For 12 crystals that contain hydrogen, the table gives the longitudinal speed of sound, Young's modulus, elastic constant C44 and Debye temperature. These values come from calculations with SevenNet-l3i5, carried out in SevenNet.

| crystal | structure | longitudinal speed of sound (km/s) | Young's modulus (GPa) | C44 (GPa) | elastic Debye temperature (K) |
|---|---|---|---|---|---|
| AgHF2 | R-3m | 3.4 | 13.46 | 4 | 147 |
| CsKHCl | P4mm | 3.2 | 20.57 | 6 | 182 |
| La2HC | R-3m | 3.8 | 67.40 | 22 | 255 |
| BaHF | half-Heusler | 4.0 | 55.14 | 22 | 274 |
| ZrH2 | I4/mmm | 5.4 | 51.13 | 23 | 288 |
| La2HSe2F | P-6m2 | 4.5 | 99.47 | 37 | 305 |
| La2HSeSF | P-6m2 | 4.7 | 96.14 | 35 | 314 |
| Na2HCl | R-3m | 4.7 | 30.91 | 12 | 324 |
| ZnGeH6 | R-3 | 3.9 | 34.92 | 15 | 332 |
| TiH2 | I4/mmm | 7.2 | 80.39 | 45 | 476 |
| KBe2BH2O3 | R32 | 7.7 | 89.04 | 17 | 644 |
| CrH2 | fluorite | 7.7 | 187.84 | 65 | 683 |

On the whole, crystals with a higher elastic constant C44 also have a higher Young's modulus, though the pattern is not without exceptions. The tendency does not always hold. For ZrH2 the elastic constant C44 is 23 GPa, for KBe2BH2O3 it is 17 GPa. The Young's modulus of ZrH2 is 51.13 GPa, which is lower than the 89.04 GPa of KBe2BH2O3. Of all the crystals listed, CrH2 has the highest Young's modulus (187.84 GPa) and AgHF2 the lowest (13.46 GPa).